### On the effective electron mass and mean nearest-neighbour distance of crystals that contain cadmium

The table below lists the effective electron mass and mean nearest-neighbour distance of 11 crystals that contain cadmium. All values were calculated with PBE in the unnamed code.

| crystal | electron mass (mₑ) | mean nearest-neighbour distance (Å) |
|---|---|---|
| MgZnCdTe3 (P3m1) | 0.099 | 2.759 |
| BaCdAsF (P4/nmm) | 0.249 | 2.743 |
| Ca2CdHgS4 (P3m1) | 0.153 | 2.616 |
| Cd6TeSeS4 (C222) | 0.085 | 2.610 |
| ZnCd7TeSe3S4 (Pm) | 0.080 | 2.564 |
| Mg2Zn3CdSe5S (P3m1) | 0.141 | 2.516 |
| ZnCd3SeS3 (Amm2) | 0.109 | 2.477 |
| Cr2CdS4 (spinel) | 0.245 | 2.437 |
| BeCdSn2P4 (I-4) | 0.098 | 2.343 |
| Mg4Cd3O7 (R-3m) | 0.233 | 2.227 |
| MgCdSn2O6 (R3) | 0.221 | 2.091 |

Within this set, knowing the mean nearest-neighbour distance of a crystal says little about its effective electron mass.